Degree of spin polarisation near the Fermi level and Fermi velocity, crystals of space group Cmmm

10 crystals of space group Cmmm with their degree of spin polarisation near the Fermi level and Fermi velocity, calculated with r2SCAN in VASP 6.6.1. Structures were relaxed beforehand with PBE. The mean atomic mass is not calculated but taken from the formula.

```
crystal	degree of spin polarisation (%)	mean atomic mass (u)	mean Fermi velocity (×10⁵ m/s)
Fe2NiPt	55.0	91.37	4.671
CoNiCu2	61.1	61.18	3.378
Co2PdPt	63.0	104.84	3.794
FeRu	18.1	78.46	4.456
Co2NiPt	62.5	92.91	4.037
FeCo2Ni	68.4	58.10	3.411
CoRu	29.8	80.00	4.752
CoCu2Pt	55.5	95.28	3.976
Co3Rh	59.1	69.93	3.773
Ni3Pd	65.1	70.62	3.307
```

Of all entries, FeCo2Ni has the highest degree of spin polarisation near the Fermi level and FeRu the lowest degree of spin polarisation near the Fermi level, with 68.4 % and 18.1 %. Crystals with a higher degree of spin polarisation near the Fermi level mostly have a lower Fermi velocity. An exception is Co2PdPt: its degree of spin polarisation near the Fermi level is higher than that of CoNiCu2 (63.0 % against 61.1 %), yet its Fermi velocity is higher (3.794 ×10⁵ m/s against 3.378 ×10⁵ m/s). 5 crystals contain nickel. Their mean degree of spin polarisation near the Fermi level is 62.4 %, that of the others 45.1 %.